## Formation energy and elastic constant C12 for crystals of space group P4/mmm

We calculated the formation energy and elastic constant C12 of 6 crystals of space group P4/mmm with MACE-MPA-0, using MACE 0.3.16, and the results are listed below. The mean atomic mass in the table is not a calculated result. It follows directly from the formula.

```
crystal	formation energy (eV/atom)	mean atomic mass (u)	C12 (GPa)
BaCaSn2O6	-2.28	51.08	87.5
Ti2TaNbC4	-0.78	52.20	215.3
CdPdO2	-0.65	62.71	172.7
TaNbMo6	-0.09	106.19	275.3
Fe5CoNiPt	-0.03	73.99	124.1
NbW3C4	0.04	86.56	361.5
```

On the whole, a higher mean atomic mass goes with a higher elastic constant C12 in this table. Expect some exceptions. Not every pair follows this. For Fe5CoNiPt the mean atomic mass is 73.99 u and the elastic constant C12 is 124.1 GPa. For Ti2TaNbC4 they are 52.20 u and 215.3 GPa. So the higher mean atomic mass here comes with the lower elastic constant C12. The 3 crystals that contain niobium have a mean elastic constant C12 of 284.0 GPa. For the others the mean is 128.1 GPa.